### Table of work function and surface energy for films with (001) faces

The work function and surface energy of 20 films with (001) faces are listed below. They were computed with GPAW 26.7.0 with local orbitals, using PBE.

| crystal | crystal structure | film | work function (eV) | surface energy (J/m²) |
|---|---|---|---|---|
| InP(001) | rock salt | 11.1 Å | 4.6 | 0.3 |
| HfSi(001) | Pnma | 5.2 Å | 4.2 | 2.3 |
| Rh(001) | fcc | 5.7 Å | 4.9 | 2.4 |
| MnSi(001) | P2_13 | 4.5 Å | 4.4 | 1.9 |
| GaCo2As(001) | P2_1 | 9.4 Å | 4.3 | 1.4 |
| Mn2As(001) | P4/nmm | 12.6 Å | 3.6 | 1.2 |
| ScP(001) | rock salt | 10.6 Å | 4.4 | 0.8 |
| TiCoSi(001) | Pnma | 10.4 Å | 3.7 | 2.8 |
| PtIrSi2(001) | P2_1/m | 6.1 Å | 4.5 | 1.9 |
| Fe(001) | bcc | 15.6 Å | 3.3 | 3.1 |
| Ge3Sn4(001) | C2/m | 6.2 Å | 4.0 | 0.3 |
| ReTeS(001) | F-43m | 15.2 Å | 4.7 | 0.6 |
| CuS(001) | Cmcm | 13.7 Å | 3.0 | 0.7 |
| TiS2(001) | Fd-3m | 7.4 Å | 5.7 | 0.4 |
| Ta2NbGe6(001) | C222 | 20.4 Å | 4.4 | 1.7 |
| CoReP(001) | Pnma | 10.1 Å | 4.5 | 2.4 |
| ZrSnO4(001) | I4_1/amd | 6.9 Å | 6.7 | 1.8 |
| HfC(001) | rock salt | 7.0 Å | 3.9 | 1.9 |
| HfN(001) | rock salt | 9.1 Å | 2.2 | 1.7 |
| Cu2Sb(001) | P4/nmm | 12.3 Å | 4.4 | 0.6 |

Knowing the surface energy of a crystal here says little about its work function. The 3 crystals that contain hafnium have a mean work function of 3.4 eV. For the others, the mean is 4.4 eV.